Here we turn to 13 crystals of space group P4mm that contain gold. Their density of states near the Fermi level, lattice parameter a and density, as calculated with PBE in VASP 6.6.1, are listed in the table that follows.

| crystal | DOS within 0.2 eV of the Fermi level (states/eV per atom) | a (Å) | density (g/cm³) |
|---|---|---|---|
| BaZrAl4Au4 | 0.5 | 4.4091 | 9.00 |
| BaTiAl4Au4 | 0.6 | 4.4031 | 8.69 |
| BaHfAl4Au4 | 0.5 | 4.3966 | 9.76 |
| BaTaAl4Au4 | 0.5 | 4.3257 | 9.96 |
| Cd3CoAgAu3 | 0.6 | 4.2651 | 12.52 |
| ZrInAuPd | 0.5 | 3.4940 | 10.70 |
| ZrMnInAu | 0.8 | 3.4609 | 9.90 |
| ZrInFeAu | 0.5 | 3.3625 | 10.37 |
| ZrInCoAu | 0.6 | 3.2878 | 10.52 |
| TiCoAuMo | 1.0 | 3.1665 | 11.05 |
| TiZn2Ni2Au | 0.8 | 2.9566 | 9.83 |
| Au5Pt3 | 0.7 | 2.8614 | 19.17 |
| Co3Au5 | 0.9 | 2.8410 | 15.61 |

The lattice parameter a ranges from 2.8410 Å for Co3Au5 up to 4.4091 Å for BaZrAl4Au4. We can see a general tendency here: where the density of states near the Fermi level is higher, the lattice parameter a is mostly smaller. BaTiAl4Au4 is one case that doesn't fit. Its density of states near the Fermi level of 0.6 states/eV per atom is higher than the 0.5 states/eV per atom of ZrInAuPd. Its lattice parameter a of 4.4031 Å is larger than the 3.4940 Å of ZrInAuPd. If we separate out the 4 crystals that contain aluminium, their mean lattice parameter a comes to 4.3836 Å, compared with 3.2995 Å for the others.